Table of gap between filled and empty levels and maximum atomic spin moment for point defects in crystals that contain indium

Listed here are 14 point defects in crystals that contain indium with their gap between filled and empty levels and maximum atomic spin moment, calculated at the PBE level using CP2K 2026.2. The structures used here had previously been relaxed with r2SCAN.

| crystal | crystal structure | defect | gap between filled and empty levels (eV) | max. spin moment of an atom (μB) |
|---|---|---|---|---|
| InSb | zinc blende | Hf-doped, cell of 32 atoms | 0.0 | 0.677 |
| ScIn5N6 | R3 | C-doped, cell of 24 atoms | 0.0 | 0.662 |
| AlIn5N6 | P3m1 | In vacancy (site 1 of 5), cell of 35 atoms | 0.0 | 0.852 |
| Sc2InN3 | C2/m | 8.33% C | 0.0 | 0.442 |
| InBO3 | R-3c | In vacancy, cell of 39 atoms | 0.0 | 0.328 |
| Y2ScInN4 | Cm | 25% Ba | 0.0 | 0.401 |
| InGaZnO4 | R3m | Hg-doped, cell of 28 atoms | 0.0 | 0.259 |
| Ba2YInTe5 | Cmc2_1 | Sb-doped, cell of 36 atoms | 0.2 | 0.781 |
| AlIn2N3 | P3m1 | Al vacancy, cell of 23 atoms | 0.2 | 0.891 |
| Sc2GaInN4 | P3m1 | Sc vacancy (site 2 of 2), cell of 31 atoms | 0.3 | 0.866 |
| TaInO4 | P2/c | In vacancy, cell of 23 atoms | 0.4 | 0.726 |
| ScInN2 | P3m1 | C-doped, cell of 36 atoms | 0.4 | 0.642 |
| Sc2GaIn2N5 | Cm | N interstitial, cell of 31 atoms | 0.5 | 0.385 |
| Al2GaInN4 | P-42m | N interstitial, cell of 65 atoms | 1.0 | 0.488 |

Among these crystals, the maximum atomic spin moment reaches its maximum of 0.891 μB for the Al vacancy in AlIn2N3 and its minimum of 0.259 μB for Hg-doped InGaZnO4. I find no clear connection between the gap between filled and empty levels and the maximum atomic spin moment of these crystals. The mean maximum atomic spin moment is 0.438 μB for the 3 crystals that contain oxygen and 0.644 μB for the others.